## Density, formation energy and volume per atom for crystals that contain tungsten

For 10 crystals that contain tungsten, I calculated the density, formation energy and volume per atom with PET-OMat-S, using UPET. The values are collected below. For clarity, the mean atomic mass is derived from the formula and is not a calculated result.

| crystal | structure | mean atomic mass (u) | density (g/cm³) | formation energy (eV/atom) | volume per atom (Å³) |
|---|---|---|---|---|---|
| FeWSn2 | P2_1 | 119.3 | 10.902 | 0.404 | 18.17 |
| TaW | Cmme | 182.4 | 17.697 | -0.045 | 17.11 |
| TiW | Cmmm | 115.9 | 11.860 | -0.013 | 16.22 |
| Ti2TaAl8W | Imm2 | 56.4 | 5.936 | -0.273 | 15.77 |
| CrW7 | C2/m | 167.4 | 17.728 | 0.042 | 15.68 |
| Ru3W3P2 | Pm | 114.6 | 13.066 | -0.072 | 14.56 |
| CuW | P4/mmm | 123.7 | 14.618 | 0.367 | 14.05 |
| Ta2Nb2WMoC3N3 | Cm | 75.5 | 11.678 | -0.586 | 10.73 |
| TaNbW2CN3 | P4mm | 86.9 | 13.550 | -0.448 | 10.66 |
| Al2W3MoN6 | Cm | 65.5 | 11.016 | -0.545 | 9.87 |

The formation energy and the volume per atom broadly rise together. Crystals with a higher formation energy mostly also have a larger volume per atom. This does not hold for CuW and TaW. Although the formation energy of CuW is higher (0.367 eV/atom compared with -0.045 eV/atom), its volume per atom is smaller (14.05 Å³ compared with 17.11 Å³). A mean volume per atom of 10.42 Å³ is found for the 3 crystals that contain nitrogen, compared with 15.94 Å³ for the remainder. Of the crystals listed, FeWSn2 has the largest volume per atom, at 18.17 Å³, while Al2W3MoN6 has the smallest, at 9.87 Å³.